# Crystals that contain germanium: formation energy, mean nearest-neighbour distance and band gap

The 11 crystals that contain germanium in the following table were each treated with revPBE+D3(BJ) in VASP 6.6.1, and the table shows the calculated formation energy, mean nearest-neighbour distance and band gap. Calculations with revPBE+D3(BJ) usually give band gaps that are smaller than the measured values.

| crystal | structure | formation energy (eV/atom) | mean nearest-neighbour distance (Å) | band gap (eV) |
|---|---|---|---|---|
| Ge3Sn3N8 | R3 | 0.149 | 1.92 | 0.768 |
| Ge3Sn | P3m1 | 0.049 | 2.54 | 0.000 |
| SrCa2Ga3Ge3H3 | R3 | -0.511 | 2.09 | 0.436 |
| SiGeO4 | P6_3mc | -1.961 | 1.64 | 3.894 |
| SiGe3 | P3m1 | 0.030 | 2.42 | 0.312 |
| Sr2CaGa3Ge3H3 | R3 | -0.522 | 2.10 | 0.473 |
| Si3GeO8 | P3m1 | -2.300 | 1.62 | 4.495 |
| SiGe3O8 | P3m1 | -1.607 | 1.69 | 2.829 |
| Ge3Pb | P3m1 | 0.241 | 2.57 | 0.000 |
| Ca3GeO | Pm-3m | -1.682 | 2.53 | 0.000 |
| GeO2 | P6_3/mmc | -1.274 | 1.75 | 2.180 |

If the crystals are compared in pairs, the one with the larger mean nearest-neighbour distance usually has the smaller band gap. Compare Sr2CaGa3Ge3H3 with SrCa2Ga3Ge3H3: Sr2CaGa3Ge3H3 has the larger mean nearest-neighbour distance (2.10 Å against 2.09 Å) but the larger band gap (0.473 eV against 0.436 eV).